**Crystals of space group P-31c that contain fluorine: lattice parameter c, volume per atom and band gap on the k-point mesh**

For 12 crystals of space group P-31c that contain fluorine, the table gives the lattice parameter c, volume per atom and band gap on the k-point mesh as PBE+U calculations in VASP yield them. A gap below 0.1 eV counts as zero.

| crystal | c (Å) | volume per atom (Å³) | gap on the k-point mesh (eV) |
|---|---|---|---|
| MnCuHgF6 | 9.815 | 14.3 | 0.00 |
| MgNiCuF6 | 9.007 | 11.4 | 0.00 |
| MgNiAgF6 | 9.033 | 12.3 | 0.00 |
| LiNiPbF6 | 9.885 | 13.1 | 0.00 |
| MgCoAgF6 | 8.973 | 12.6 | 0.32 |
| SrVTlF6 | 9.675 | 17.6 | 2.38 |
| CrAgPbF6 | 9.944 | 16.5 | 2.60 |
| BaNaNiF6 | 10.706 | 16.5 | 2.62 |
| CaLiVF6 | 9.906 | 13.0 | 2.65 |
| BaCrAgF6 | 10.516 | 17.7 | 3.11 |
| LiCrCoF6 | 9.001 | 11.1 | 3.53 |
| CaLiFeF6 | 9.906 | 12.8 | 4.17 |

The volume per atom ranges from 11.1 Å³ for LiCrCoF6 to 17.7 Å³ for BaCrAgF6. A larger volume per atom usually goes with a larger lattice parameter c, although the trend is not strict. SrVTlF6 and CaLiVF6 run against this trend: SrVTlF6 has the larger volume per atom (17.6 Å³ against 13.0 Å³), yet its lattice parameter c is smaller, 9.675 Å against 9.906 Å. The 3 crystals that contain magnesium have a mean volume per atom of 12.1 Å³, the others one of 14.7 Å³.